### Point defects in crystals that contain silver and their distance to the site's neighbours, substitution energy and change in volume per atom

The table below lists the distance to the site's neighbours, substitution energy and change in volume per atom of 10 point defects in crystals that contain silver. All values were calculated with r2SCAN in the unnamed plane-wave code.

| crystal | crystal structure | defect | mean distance to neighbours (Å) | substitution energy (eV) | change in volume (%) |
|---|---|---|---|---|---|
| Ag2GeS3 | Cmc2_1 | In-doped, cell of 36 atoms | 2.4722 | -0.136 | 1.1 |
| ZnCuAgSnSe4 | I-4 | Bi-doped, cell of 32 atoms | 2.7641 | 0.952 | 1.3 |
| AgSn2 | fluorite | In-doped, cell of 24 atoms | 2.9079 | -0.304 | -0.4 |
| Ag3Pt | Cu3Au type | Cd-doped, cell of 32 atoms | 2.8761 | -0.737 | 0.3 |
| AgCSN | Pnnm | Te-doped, cell of 32 atoms | 2.0317 | 0.793 | 3.9 |
| In2Ag | I4/mcm | Au-doped, cell of 24 atoms | 2.9304 | -0.498 | -0.1 |
| AlAgS2 | P3m1 | Sn-doped, cell of 36 atoms | 2.6303 | 2.827 | 2.4 |
| Ca3Ag3SbAs2 | P-62m | Au-doped, cell of 54 atoms | 3.1762 | -0.127 | -0.1 |
| Al4CoAg | R-3m | Zn-doped, cell of 24 atoms | 2.5829 | 0.586 | 1.8 |
| Ag3AsS4 | Pmn2_1 | Te-doped, cell of 32 atoms | 2.7294 | 0.551 | 1.5 |

Crystals with a higher substitution energy tend to have a larger change in volume per atom as well. Bi-doped ZnCuAgSnSe4 and Zn-doped Al4CoAg run against this tendency. Bi-doped ZnCuAgSnSe4 has the higher substitution energy (0.952 eV against 0.586 eV), yet its change in volume per atom is smaller (1.3 % against 1.8 %). The tendency is broken once more by In-doped AgSn2 in comparison with Cd-doped Ag3Pt. Of the two, In-doped AgSn2 shows the higher substitution energy, -0.304 eV as opposed to -0.737 eV. Its change in volume per atom of -0.4 % is smaller than that of Cd-doped Ag3Pt, which is 0.3 %. All defects are taken as neutral. The energies are given for atoms exchanged with the pure elements.